# Volume per atom and formation energy of crystals of space group Cmmm that contain oxygen

Let us work through a set of 16 crystals of space group Cmmm that contain oxygen. Their volume per atom and formation energy were calculated with MACE 0.3.16 at the MACE-MPA-0+D3(BJ) level and are listed below. One column is different: the mean atomic mass is simply taken from the formula of each crystal. As always with such calculations, they do not show whether all of these crystals can be made, and some have only been studied on paper.

```
crystal,volume per atom (Å³),mean atomic mass (u),formation energy (eV/atom)
Ba2I2O,34.51,108.9,-2.300
TaBiO4,14.33,75.7,-2.320
Lu3TaO7,12.80,74.4,-3.629
Ba2SrHf3O9,14.41,69.4,-3.619
HfSnO4,12.51,60.2,-2.829
SrCaHf2O6,13.35,58.1,-3.608
Ba3HfTi2O9,13.45,55.3,-3.409
SnTeO4,13.55,51.7,-1.472
SiSn3O8,11.12,42.7,-2.112
GeSnO4,10.95,42.6,-1.867
Sr3Ti2SnO9,12.51,41.4,-3.075
Ba2CaTi3O9,12.42,40.2,-3.309
TiSnO4,11.43,38.4,-2.553
ZrGeO4,11.35,38.0,-2.632
TaAl3O7,10.53,34.0,-2.584
ZrSiGe2O8,9.92,32.7,-2.455
```

- Now compare mean atomic mass with volume per atom. On the whole, the crystals with a higher mean atomic mass are also the ones whose volume per atom is larger.
- An exception appears with Lu3TaO7 and SnTeO4. Although Lu3TaO7 has the higher mean atomic mass (74.4 u against 51.7 u), its volume per atom of 12.80 Å³ is smaller than the 13.55 Å³ of SnTeO4.
- The largest volume per atom in the table belongs to Ba2I2O (34.51 Å³). The smallest belongs to ZrSiGe2O8 (9.92 Å³).